**Single layers: mean nearest-neighbour distance and band gap**

Set out below are the mean nearest-neighbour distance and band gap of 16 single layers. Every value was calculated with VASP, using PBE.

```
crystal        mean nearest-neighbour distance (Å)  band gap (eV)
Cd2AsPO6                                      1.79            1.1
FeSe                                          2.30            0.0
ReWMo2S8                                      2.40            0.0
TiW2SeS5                                      2.42            0.2
Mo4TeSeS6                                     2.45            1.5
TaS2                                          2.48            0.0
NbS2                                          2.48            0.0
HfW2Se3S3                                     2.50            0.4
Pt3Te2SeS3                                    2.50            1.1
Ta2PdTe2SeS3                                  2.51            0.0
TaNbTe2S2                                     2.57            0.0
Zr3TiTe4Se4                                   2.71            0.0
ScAl3In2Te6S3                                 2.71            0.0
GaBi3Te3Se3                                   2.83            0.6
InSb3Te4Se2                                   2.92            0.5
InSb                                          2.99            0.0
```

Within this table, the band gap and the mean nearest-neighbour distance show no clear relation to one another. At 2.99 Å, the mean nearest-neighbour distance of InSb is the largest in the table, whereas that of Cd2AsPO6, at 1.79 Å, is the smallest.